## Degree of spin polarisation near the Fermi level and mean nearest-neighbour distance for a set of crystals that contain nickel

For 8 crystals that contain nickel, the degree of spin polarisation near the Fermi level and mean nearest-neighbour distance were calculated with LDA, using CP2K, and are collected in the table that follows.

```
crystal	structure	degree of spin polarisation (%)	mean nearest-neighbour distance (Å)
MnNi2Ge	Heusler	25.5	2.45
CoNiSbI	P3m1	32.7	2.49
ZnNi3	Cu3Au type	42.6	2.46
Fe5Co2Ni3	P2/m	52.2	2.45
NiCu	P3m1	63.4	2.43
MnNiSeS	Pmc2_1	77.5	2.19
FeNi	CsCl type	79.8	2.41
NaNiO2	C2/m	93.1	1.98
```

The mean nearest-neighbour distance and the degree of spin polarisation near the Fermi level tend to move in opposite directions: where the mean nearest-neighbour distance is larger, the degree of spin polarisation near the Fermi level is mostly lower. One exception is ZnNi3. Its mean nearest-neighbour distance of 2.46 Å exceeds the 2.45 Å of MnNi2Ge, while its degree of spin polarisation near the Fermi level, at 42.6 %, is higher than that of MnNi2Ge, at 25.5 %. The crystals MnNi2Ge and NiCu have nearly the same mean nearest-neighbour distance (2.45 Å and 2.43 Å) but clearly different degrees of spin polarisation near the Fermi level (25.5 % and 63.4 %).